# Silicon vacancies and their maximum shift of a host atom and density of states near the Fermi level

Below are 12 silicon vacancies. The columns give their maximum shift of a host atom and density of states near the Fermi level. These values come from PBEsol calculations in VASP.

| crystal | crystal structure | defect | max. shift of a host atom (Å) | DOS within 0.4 eV of the Fermi level (states/eV per atom) |
|---|---|---|---|---|
| TiNiSi2 | P4/mmm | Si vacancy (site 2 of 2), cell of 31 atoms | 1.69 | 0.538 |
| Si5GeC4 | Cm | Si vacancy (site 4 of 5), cell of 29 atoms | 0.88 | 0.071 |
| Al8Si3C3 | C2/m | Si vacancy (7-fold site), cell of 27 atoms | 0.40 | 0.265 |
| Ta3SiC4 | P-43m | Si vacancy, cell of 31 atoms | 0.30 | 0.471 |
| HfTiSi4 | F222 | Si vacancy (14-fold site), cell of 35 atoms | 0.28 | 0.416 |
| Pd2Si | P-62m | Si vacancy (site 1 of 2), cell of 26 atoms | 0.23 | 0.333 |
| TiNiSi4 | R-3m | Si vacancy (10-fold site), cell of 23 atoms | 0.21 | 0.353 |
| TiSi | Pnma | Si vacancy, cell of 31 atoms | 0.13 | 0.554 |
| Hf2Si2PI | P4mm | Si vacancy, cell of 23 atoms | 0.08 | 0.321 |
| NiSi2 | I4/mmm | Si vacancy, −0.75% biaxial strain in the (001) plane, cell of 23 atoms | 0.07 | 0.272 |
| CoNiSi4 | P4/mmm | Si vacancy, cell of 23 atoms | 0.05 | 0.310 |
| Pt2Si | Fmmm | Si vacancy, +1.2% biaxial strain in the (110) plane, cell of 23 atoms | 0.04 | 0.315 |

No clear link between the maximum shift of a host atom and the density of states near the Fermi level appears in this table. The Si vacancy in TiNiSi2 has the largest maximum shift of a host atom in the table, at 1.69 Å. The Si vacancy in Pt2Si has the smallest, at 0.04 Å.